**Computed effective electron mass and band gap for crystals that contain indium**

This table lists 13 crystals that contain indium with their effective electron mass and band gap. All values were calculated with LDA in PySCF. Before these calculations, the crystal structures had been relaxed with PBEsol.

```
crystal	electron mass (mₑ)	band gap (eV)
Al2GaInN4 (P-42m)	0.215	2.0
ScInN2 (P4/nmm)	0.289	0.4
InTlAg2I4 (I422)	0.363	0.7
Al2InSb2As (I-4m2)	0.042	0.4
Al2InAs3 (P3m1)	0.063	0.7
InAgI2 (I4/mcm)	0.353	0.4
AlGaIn2N4 (P3m1)	0.100	0.5
Al2InSb3 (P3m1)	0.149	0.5
GaInCdSe4 (P222)	0.107	0.7
InP (zinc blende)	0.033	0.4
In2SeS (Pmn2_1)	0.212	0.5
AlIn4P5 (R3m)	0.065	0.7
Al2InAsP2 (P3m1)	0.338	1.3
```

Of all entries, InTlAg2I4 has the largest effective electron mass (0.363 mₑ) and InP the smallest (0.033 mₑ). Between band gap and effective electron mass there is no evident trend across the listed crystals.

Band gaps calculated with LDA are usually smaller than measured ones.